Crystals with the rock-salt structure and their density of states near the Fermi level, Fermi velocity and product of resistivity and mean free path

The density of states near the Fermi level, Fermi velocity and product of resistivity and mean free path shown here for 6 crystals with the rock-salt structure were not measured but calculated, with PBEsol as implemented in FLEUR MaX-R8.1. Before these calculations, the structures were relaxed with PBE. Unlike the other columns, the mean atomic mass was derived from the formula of each crystal rather than calculated.

```
crystal	mean atomic mass (u)	DOS within 0.2 eV of the Fermi level (states/eV per atom)	mean Fermi velocity (×10⁵ m/s)	resistivity × mean free path (×10⁻¹⁶ Ω m²)
TiGe	60.25	0.3	3.5	34.13
TiC	29.94	0.2	5.6	23.59
HfN	96.25	0.3	10.8	6.61
ZrN	52.62	0.3	10.1	6.70
YS	60.48	0.5	8.7	10.11
LaS	85.48	0.6	6.8	11.25
```

The order of the crystals by Fermi velocity was the exact reverse of their order by product of resistivity and mean free path. The product of resistivity and mean free path ranged from 6.61 ×10⁻¹⁶ Ω m² for HfN to 34.13 ×10⁻¹⁶ Ω m² for TiGe.